We calculated change in volume per atom and maximum gap near the Fermi level for 13 point defects in crystals that contain niobium. The runs used PBEsol in VASP 6.6.1. Results are in the table.

| crystal | crystal structure | defect | change in volume (%) | max. gap near the Fermi level (eV) |
|---|---|---|---|---|
| LaNbO4 | C2/c | Sr-doped, cell of 24 atoms | 2.377 | 4.17 |
| NaLiTaNbO6 | R3 | Cd-doped, cell of 40 atoms | 2.367 | 3.87 |
| LiNbO3 | R-3 | Zr-doped, cell of 40 atoms | 1.009 | 3.87 |
| YNbO4 | P2/c | Sc-doped, cell of 24 atoms | -2.458 | 3.30 |
| KLiNb2O6 | C2 | Zr-doped, cell of 30 atoms | 3.449 | 2.80 |
| LiNbO2 | P6_3/mmc | 25% Na | 3.783 | 2.18 |
| Nb4Ag2O11 | R3c | N-doped, cell of 34 atoms | 0.667 | 1.85 |
| Li3NbS4 | P-43m | 12.5% As | 0.872 | 1.82 |
| Li2NbBiO6 | R3 | Sn-doped, cell of 40 atoms | -1.031 | 1.64 |
| TaNbAl2O8 | Cm | 6.25% P | 2.762 | 1.53 |
| Nb2O5 | Pbam | N-doped, cell of 28 atoms | 5.758 | 1.22 |
| TaNbV2O10 | P4 | 5% N | 0.387 | 0.89 |
| NbFeO4 | I-4m2 | Mg-doped, cell of 36 atoms | 0.092 | 0.22 |

There is no clear trend between the change in volume per atom and the maximum gap near the Fermi level here. The change in volume per atom of N-doped Nb2O5 is the largest in the set (5.758 %). The change in volume per atom of Sc-doped YNbO4 is the smallest (-2.458 %).